# Comparing shear modulus, lattice parameter b and maximum zone-centre phonon frequency without LO shift among crystals of space group Pnnm

We begin with a table of 9 crystals of space group Pnnm. It shows the shear modulus, lattice parameter b and maximum zone-centre phonon frequency without LO shift of each crystal, calculated in VASP with r2SCAN.

```
crystal	shear modulus (GPa)	b (Å)	max. phonon at Γ, no LO shift (cm⁻¹)
OsP2	172	5.911	538.65
RuAs2	119	6.205	302.93
FeS2	136	5.401	456.91
FeP2	170	5.630	497.18
FeSe2	102	5.759	317.74
RuSb2	88	6.714	243.83
RuP2	153	5.899	506.11
FeTe2	80	6.242	269.58
CaCl2	14	6.494	250.91
```

When we compare shear modulus and maximum zone-centre phonon frequency without LO shift, we find that the two tend to rise together: a higher shear modulus mostly goes with a higher maximum zone-centre phonon frequency without LO shift. The trend does not hold for RuAs2 and FeSe2. Although the shear modulus of RuAs2 is higher (119 GPa compared with 102 GPa), its maximum zone-centre phonon frequency without LO shift of 302.93 cm⁻¹ is lower than the 317.74 cm⁻¹ of FeSe2.